**Computed maximum zone-centre phonon frequency without LO shift, minimum optical phonon frequency and band gap across crystals that contain hydrogen**

Here are calculated values for 7 crystals that contain hydrogen, covering maximum zone-centre phonon frequency without LO shift, minimum optical phonon frequency and band gap, obtained with r2SCAN+D3(BJ) using VASP. The mean atomic mass column comes straight from the chemical formula rather than from the calculations.

```
crystal          max. phonon at Γ, no LO shift (cm⁻¹)  mean atomic mass (u)  min. optical phonon at Γ (cm⁻¹)  band gap (eV)
H4C5 (P2_1/c)                                 3182.86                  7.12                               64          3.214
H5C5N3O (P-1)                                 3573.53                  8.79                               56          2.457
H2C4SN (P2_1/c)                               3226.15                 12.02                               33          3.094
H2C3S2 (P2_1/c)                               3216.52                 14.60                               41          1.421
CdH6C2 (P2_1/c)                               3127.58                 15.83                               26          4.095
H3SeC4 (P2_1/c)                               3240.86                 16.25                               33          2.469
TeH3C4 (P2_1/c)                               3210.00                 22.33                               30          2.083
```

The minimum optical phonon frequency spans from 26 cm⁻¹ for CdH6C2 up to 64 cm⁻¹ for H4C5. There is a general tendency for the mean atomic mass to be lower where the minimum optical phonon frequency is higher, with some exceptions. The trend breaks for H2C3S2 relative to H2C4SN, where a higher minimum optical phonon frequency (41 cm⁻¹ rather than 33 cm⁻¹) comes with a mean atomic mass that is higher, namely 14.60 u rather than 12.02 u.